## Table of density and volume per atom for crystals that contain gallium

For 8 crystals that contain gallium, we calculated the density and volume per atom with PBEsol, running VASP. Here is what came out. Unlike the other columns, the mean atomic mass comes straight from the formula rather than from the calculations.

| crystal | structure | mean atomic mass (u) | density (g/cm³) | volume per atom (Å³) |
|---|---|---|---|---|
| AlGaIn4Sb4As2 | Cm | 99.4 | 5.436 | 30.37 |
| Ga4InSb3As2 | R3m | 90.9 | 5.511 | 27.39 |
| AlGaIn2SbAs3 | Cm | 84.1 | 5.181 | 26.96 |
| Ga5BAs6 | Pmm2 | 67.4 | 5.331 | 21.00 |
| SmGa2FeNi | I-4m2 | 80.9 | 8.122 | 16.53 |
| NbVGa2Pb4O12 | I4/mmm | 65.2 | 8.982 | 12.05 |
| Y3Al3Ga2N8 | Cm | 37.4 | 5.679 | 10.95 |
| Ga3InO6 | R-3 | 42.0 | 6.668 | 10.46 |

The volume per atom ranges from 10.46 Å³ for Ga3InO6 up to 30.37 Å³ for AlGaIn4Sb4As2. As a rough rule here, the larger the volume per atom, the higher the mean atomic mass. Ga5BAs6 and SmGa2FeNi go against this. The volume per atom of Ga5BAs6 is larger (21.00 Å³ versus 16.53 Å³), but its mean atomic mass, 67.4 u, is lower than the 80.9 u of SmGa2FeNi.